This page collects calculated band gap, volume per atom and density for 6 crystals that contain antimony. The calculations were carried out in VASP at the SOGGA11 level. The mean atomic mass is not a calculated result but follows from the formula.

```
crystal   structure  mean atomic mass (u)  band gap (eV)  volume per atom (Å³)  density (g/cm³)
RuSbO3          R3c                 54.17           0.00                 11.20            8.027
CrSbO3          R3c                 44.35           1.44                 12.45            5.914
Ti3SbO2       P-3m1                 49.56           0.00                 13.25            6.213
Ga4SbP3       P-43m                 61.70           0.00                 22.31            4.592
CaAlSbO      P6_3mc                 51.20           1.30                 22.74            3.738
AlGa3Sb4       Amm2                 90.40           0.40                 29.06            5.165
```

Among the listed crystals, the density is highest for RuSbO3, at 8.027 g/cm³, and lowest for CaAlSbO, at 3.738 g/cm³. In general, the volume per atom is smaller where the density is higher. An exception is found for Ti3SbO2 and CrSbO3: the density of Ti3SbO2 is higher (6.213 g/cm³ against 5.914 g/cm³), yet its volume per atom is larger (13.25 Å³ against 12.45 Å³). Although the volume per atom of Ti3SbO2 is the larger one, Ti3SbO2 has the higher density. The explanation lies in the mean atomic mass, which is 49.56 u for Ti3SbO2 and 44.35 u for CrSbO3. Density being mass per volume, the heavier atoms more than make up for the extra room.